The change in volume per atom, gap between filled and empty levels and maximum atomic spin moment of lanthanum-doped crystals

The change in volume per atom, gap between filled and empty levels and maximum atomic spin moment of 9 lanthanum-doped crystals were computed with PBEsol. The unnamed code was used for all runs, and the table shows the results.

| crystal | crystal structure | defect | change in volume (%) | gap between filled and empty levels (eV) | max. spin moment of an atom (μB) |
|---|---|---|---|---|---|
| Gd2O3 | P-3m1 | La-doped, cell of 30 atoms | 1.25 | 3.01 | 6.767 |
| MoO3 | P2_1/c | La-doped, cell of 32 atoms | 9.00 | 0.30 | 0.745 |
| SrO2 | Cmcm | La-doped, cell of 36 atoms | 0.22 | 0.95 | 0.467 |
| HfTi2VO8 | P2 | La-doped, cell of 48 atoms | 2.13 | 0.06 | 0.641 |
| ZrHfTi2O8 | Pm | La-doped, cell of 48 atoms | 0.26 | 0.21 | 0.401 |
| LiNbO3 | R3c | La-doped, cell of 40 atoms | 3.79 | 0.00 | 0.467 |
| ZrO2 | I4_1/amd | La-doped, cell of 54 atoms | 2.12 | 0.00 | 0.109 |
| ZrHf2TiO8 | P-42m | La-doped, cell of 48 atoms | 2.89 | 0.00 | 0.058 |
| TiO2 | I4_1/amd | La-doped, cell of 30 atoms | 7.11 | 0.00 | 0.168 |

Crystals with a larger gap between filled and empty levels mostly have a larger maximum atomic spin moment as well. An exception to the trend: La-doped SrO2 has a larger gap between filled and empty levels than La-doped HfTi2VO8 (0.95 eV against 0.06 eV), but a smaller maximum atomic spin moment (0.467 μB against 0.641 μB).